The table lists the band gap, density and volume per atom of 6 crystals that contain gallium, calculated with PBEsol in VASP 6.6.1. Unlike the other columns, the mean atomic mass requires no calculation beyond the formula.

| crystal | structure | band gap (eV) | mean atomic mass (u) | density (g/cm³) | volume per atom (Å³) |
|---|---|---|---|---|---|
| Al2GaIn2Sb5 | Imm2 | 0.31 | 96 | 5.13 | 31.2 |
| Ga6AsN5 | P3m1 | 0.00 | 47 | 6.07 | 12.8 |
| Ga2In2Sb2AsP | Cm | 0.00 | 90 | 5.40 | 27.6 |
| GaIn2Sb3 | Pm | 0.00 | 111 | 5.65 | 32.6 |
| Al3GaInAs5 | Pm | 0.75 | 64 | 4.46 | 23.8 |
| Sc3Ga3In2N8 | Pm | 1.32 | 43 | 5.32 | 13.4 |

Crystals with a higher density mostly have a smaller band gap. Counter to this tendency, the band gap of Sc3Ga3In2N8 (1.32 eV) is larger than that of Al2GaIn2Sb5 (0.31 eV), even though the density of Sc3Ga3In2N8 is higher (5.32 g/cm³ vs 5.13 g/cm³). The 3 crystals that contain antimony have a mean band gap of 0.10 eV, the others a mean of 0.69 eV.